## Computed band gap, electron affinity and ionisation energy of sheets that contain tellurium

We calculate the band gap, electron affinity and ionisation energy of 8 sheets that contain tellurium with HSE03 in VASP and collect the values in the table below. A relaxation with PBE+D3(BJ) provides the crystal structures used here.

```
crystal                       form  band gap (eV)  electron affinity (eV)  ionisation energy (eV)
InTe          parallel, Te over Te           1.70                     3.8                   5.483
BiSbTe3               single layer           1.07                     4.2                   5.289
Bi3SbTe6                  2 layers           0.70                     4.4                   5.092
Bi2Te3                    3 layers           0.66                     4.4                   5.091
MnBi2Te4   turned 180°, Te over Te           1.15                     3.9                   5.067
Sb2Te3                    2 layers           0.74                     4.0                   4.790
BiSb7Te12                 2 layers           0.55                     4.2                   4.757
MnBiSbTe4                 2 layers           0.64                     3.9                   4.545
```

Crystals with a higher ionisation energy mostly have a larger band gap as well. Bi3SbTe6 and MnBi2Te4 go against this tendency: Bi3SbTe6 has the higher ionisation energy (5.092 eV against 5.067 eV), yet its band gap is smaller (0.70 eV against 1.15 eV). Of all entries, InTe reaches the largest band gap (1.70 eV), while BiSb7Te12 stays at the smallest (0.55 eV).